Calculations with LDA in Quantum ESPRESSO 7.5 gave the density of states near the Fermi level, formation energy and volume per atom of 11 crystals of space group Cmmm shown in the table.

\begin{tabular}{lrrr}
\hline
crystal & DOS within 0.2 eV of the Fermi level (states/eV per atom) & formation energy (eV/atom) & volume per atom (Å³) \\
\hline
TaNb & 1.4 & 0.0013 & 17.16 \\
VSi & 0.7 & -0.3792 & 12.30 \\
TaW & 0.7 & -0.0765 & 16.13 \\
TaMo & 0.6 & -0.1092 & 15.98 \\
VRuO4 & 0.6 & -2.0710 & 9.62 \\
TaRe & 0.5 & -0.1894 & 15.60 \\
NbWO4 & 0.5 & -2.5658 & 11.11 \\
ZrSi & 0.5 & -0.6436 & 17.13 \\
AgAuSb2 & 0.4 & 0.2379 & 21.40 \\
Al3Pd5 & 0.3 & -0.8721 & 13.80 \\
WSiO4 & 0.2 & -2.6710 & 9.07 \\
\hline
\end{tabular}

Volume per atom ranges from 9.07 Å³ for WSiO4 to 21.40 Å³ for AgAuSb2. The data show a general tendency for formation energy to increase as volume per atom increases. ZrSi departs from the tendency relative to TaMo: volume per atom 17.13 Å³ against 15.98 Å³, formation energy −0.6436 eV/atom against −0.1092 eV/atom. Its formation energy is thus lower although its volume per atom is larger. For the 3 entries that contain oxygen, the mean volume per atom is 9.93 Å³. It is 16.19 Å³ for all other entries.